# Crystals of space group Pm that contain nitrogen: calculated band gaps

The table lists the band gaps of 7 crystals of space group Pm that contain nitrogen, calculated with PBE+D3(BJ) in GPAW 26.7.0. Structural relaxation was carried out separately, with PBE, before these values were calculated. The mean atomic mass given for each crystal follows from its formula alone.

```
crystal     band gap (eV)  mean atomic mass (u)
SiGePbN4             0.49                 51.99
GaInAsN              0.00                 68.37
Si5GeN8              3.89                 23.22
Al4Ga4P3N5           0.00                 34.36
Si2Ge3SnN8           2.03                 36.06
GaAlN2               2.58                 31.18
In4As2PN             0.00                 81.76
```

Crystals that contain germanium, of which there are 3, have a mean band gap of 2.14 eV. The rest average 0.65 eV. There is a broad tendency for the mean atomic mass to fall as the band gap rises, with some exceptions. Compare SiGePbN4 and Al4Ga4P3N5: the band gap is larger for SiGePbN4 (0.49 eV as opposed to 0.00 eV), yet the mean atomic mass of SiGePbN4 is higher, at 51.99 u against 34.36 u.